Computed maximum shift of a host atom and defect formation energy of point defects in crystals that contain sodium

We report the maximum shift of a host atom and defect formation energy of 8 point defects in crystals that contain sodium. All values were obtained from PET-OMat-S calculations performed with UPET 0.3.1.

| crystal | crystal structure | defect | max. shift of a host atom (Å) | defect formation energy (eV) |
|---|---|---|---|---|
| Na3In2Ag | Fd-3m | Ag vacancy, cell of 23 atoms | 0.04 | 0.6 |
| NaCrS2 | R-3m | S vacancy, cell of 27 atoms | 0.09 | 2.8 |
| Na6MnCl8 | Fm-3m | Cl vacancy (5-fold site), cell of 29 atoms | 0.11 | 4.0 |
| Na6S2ClO8F | Fm-3m | Cl-on-S antisite, cell of 36 atoms | 0.14 | 8.1 |
| K4Na2Al2As3P | Cm | As-on-Al antisite, cell of 24 atoms | 0.14 | 1.8 |
| Na6AsPS8 | P-4 | As-on-S antisite (next to 1 P), cell of 32 atoms | 0.25 | 2.3 |
| NaPt2Se3 | P6_3mc | Se vacancy (site 1 of 2), cell of 23 atoms | 0.43 | 2.4 |
| Na4Br3Cl | P4/mmm | Xe interstitial, +1% biaxial strain in the (001) plane, cell of 33 atoms | 2.27 | 3.1 |

Among the crystals considered, the Cl-on-S antisite in Na6S2ClO8F has the highest defect formation energy (8.1 eV), while the Ag vacancy in Na3In2Ag has the lowest (0.6 eV). A comparison of the defect formation energy with the maximum shift of a host atom yields no discernible pattern across this set. All defects are neutral, and their energies refer to the exchange of atoms with the pure elements.